Films with (100) faces that contain oxygen compared by electron affinity, minimum direct gap and ionisation energy

I ran HSE06@PBE calculations in GPAW for 11 films with (100) faces that contain oxygen, and the table collects the resulting electron affinity, minimum direct gap and ionisation energy. All structures were first relaxed with PBE, and the calculations start from those.

<table>
<tr><th>crystal</th><th>crystal structure</th><th>film</th><th>electron affinity (eV)</th><th>minimum direct gap (eV)</th><th>ionisation energy (eV)</th></tr>
<tr><td>CdSO4(100)</td><td>Pmn2_1</td><td>6.6 Å</td><td>4.33</td><td>4.9</td><td>8.95</td></tr>
<tr><td>HfGeO4(100)</td><td>Cmmm</td><td>13.2 Å</td><td>6.45</td><td>2.7</td><td>9.15</td></tr>
<tr><td>SnO2(100)</td><td>Pbcn</td><td>9.6 Å</td><td>6.79</td><td>2.6</td><td>9.31</td></tr>
<tr><td>SiGeO4(100)</td><td>Cmmm</td><td>9.2 Å</td><td>4.99</td><td>4.2</td><td>9.21</td></tr>
<tr><td>AlGaO3(100)</td><td>C2/m</td><td>17.9 Å</td><td>3.63</td><td>4.9</td><td>8.44</td></tr>
<tr><td>Y2Si3N4O3(100)</td><td>P-42_1m</td><td>11.5 Å</td><td>2.49</td><td>2.9</td><td>5.36</td></tr>
<tr><td>Zn3SO2(100)</td><td>Imm2</td><td>3.5 Å</td><td>3.46</td><td>4.1</td><td>7.53</td></tr>
<tr><td>TaNbO5(100)</td><td>Pmn2_1</td><td>9.6 Å</td><td>3.36</td><td>4.2</td><td>7.43</td></tr>
<tr><td>GeSnO4(100)</td><td>Cmmm</td><td>6.5 Å</td><td>7.01</td><td>2.5</td><td>9.52</td></tr>
<tr><td>GeO2(100)</td><td>Pbcn</td><td>8.8 Å</td><td>6.47</td><td>3.4</td><td>9.74</td></tr>
<tr><td>ZnO(100)</td><td>P4_2/mnm</td><td>8.4 Å</td><td>4.39</td><td>2.8</td><td>7.18</td></tr>
</table>

The ionisation energy and the electron affinity largely move in step: the higher the one, the larger the other, as a rule. The tendency does not hold for AlGaO3(100) compared with ZnO(100). Although the ionisation energy of AlGaO3(100) is higher (8.44 eV against 7.18 eV), its electron affinity, 3.63 eV, is smaller than the 4.39 eV of ZnO(100). Of all the crystals in the table, GeSnO4(100) has the largest electron affinity, 7.01 eV. The smallest electron affinity, 2.49 eV, belongs to Y2Si3N4O3(100). On average, the electron affinity is 6.23 eV for the 4 crystals that contain germanium and 4.06 eV for the rest.